Here we list band gaps for 8 crystals that contain silicon. The calculations used PBE and were run in CP2K. The structures used here come from an earlier relaxation with PBEsol. The column for mean atomic mass is taken from the formula. No calculation was needed for it.

| crystal | mean atomic mass (u) | band gap (eV) |
|---|---|---|
| ZrSi3Sn2O12 (P1) | 33.6 | 2.520 |
| HfTiSi2O8 (I-4m2) | 34.2 | 2.582 |
| HfSi3Ge2N8 (Cm) | 37.1 | 1.581 |
| Hf3SiO8 (Cmmm) | 57.6 | 1.812 |
| ZrTiSiGe (P2_1/m) | 60.0 | 0.000 |
| BaSi2 (R-3m) | 64.5 | 0.000 |
| PdMoSi2 (P4/mmm) | 64.6 | 0.000 |
| ZrHfSi2 (Pmc2_1) | 81.5 | 0.000 |

Crystals with a larger band gap mostly have a lower mean atomic mass. There are exceptions. The trend does not hold for HfTiSi2O8 and ZrSi3Sn2O12. Band gap: 2.582 eV for HfTiSi2O8, 2.520 eV for ZrSi3Sn2O12. Mean atomic mass: 34.2 u for HfTiSi2O8, 33.6 u for ZrSi3Sn2O12. So HfTiSi2O8 has the larger band gap, but its mean atomic mass is higher.